# A table of crystals of space group P3m1 that contain tellurium and their volume per atom and bulk modulus

For a first look at crystals of space group P3m1 that contain tellurium, the table shows the volume per atom and bulk modulus of 10 of them, as calculated with PBEsol in VASP.

| crystal | volume per atom (Å³) | bulk modulus (GPa) |
|---|---|---|
| BiSbTe | 32.4 | 42 |
| Cd6Te2SeS3 | 28.3 | 51 |
| Zn2HgTe2Se | 28.2 | 49 |
| Zn3CdTe3Se | 28.0 | 49 |
| Hg4TeS3 | 27.7 | 53 |
| Cd4TeS3 | 27.0 | 54 |
| BeCd3TeSe3 | 26.7 | 53 |
| Zn2HgTeSe2 | 26.3 | 54 |
| Zn2CdTeS2 | 23.8 | 61 |
| Zn4TeS3 | 21.3 | 68 |

Of all the crystals in the table, Zn4TeS3 has the highest bulk modulus, 68 GPa, and BiSbTe has the lowest, 42 GPa. There is a tendency here: a higher bulk modulus usually goes along with a smaller volume per atom.

Here is one case that does not fit: the bulk modulus is 51 GPa for Cd6Te2SeS3 and 49 GPa for Zn3CdTe3Se, while the volume per atom is 28.3 Å³ for Cd6Te2SeS3 and 28.0 Å³ for Zn3CdTe3Se, so Cd6Te2SeS3 has the larger volume per atom of the two. The 5 crystals that contain sulfur have a mean bulk modulus of 57 GPa. For the others, the mean is 49 GPa.